The table below lists the band gap, ionisation energy and electron affinity of 13 films with (11-20) faces, all calculated with PBE+D3 in CP2K.

```
crystal              crystal structure                    film  band gap (eV)  ionisation energy (eV)  electron affinity (eV)
Ge2SnPb(11-20)                    P3m1                   4.5 Å           0.43                    4.76                   4.329
GaInSbP(11-20)                     R3m                   6.4 Å           0.43                    4.92                   4.492
Ga2AsN(11-20)                      R3m                   7.3 Å           0.50                    4.90                   4.398
Zn3SeS2(11-20)                    P3m1                   5.8 Å           2.29                    5.76                   3.463
CdPbS2(11-20)                     R-3m                   6.0 Å           0.50                    4.56                   4.065
SiGeSn2(11-20)                     R3m         8.6 Å, H-capped           0.88                    4.33                   3.442
Ga2In2AsPN2(11-20)                   –   8 Å, P at the surface           0.60                    5.25                   4.653
Ga2In2SbAsN2(11-20)                  –  8 Å, Sb at the surface           0.43                    4.84                   4.403
LaLuO3(11-20)                     P3m1                   3.8 Å           2.86                    4.41                   1.550
CdHgSeS(11-20)                     R3m                   4.3 Å           1.63                    5.70                   4.068
HgCdTe2(11-20)                    P3m1                   6.9 Å           1.42                    5.23                   3.812
InSb(11-20)                   wurtzite                  11.7 Å           0.73                    4.62                   3.891
Si2GeSnC2(11-20)                  P3m1                   3.5 Å           0.53                    4.51                   3.981
```

Crystals with a larger electron affinity tend to have a smaller band gap. Compare Ga2In2AsPN2(11-20) and Ge2SnPb(11-20): the electron affinity is larger for Ga2In2AsPN2(11-20) (4.653 eV, against 4.329 eV), while the band gap is larger (0.60 eV, against 0.43 eV). If we separate the 4 crystals that contain gallium from the rest, the mean band gap comes to 0.49 eV for that group and 1.25 eV for the others.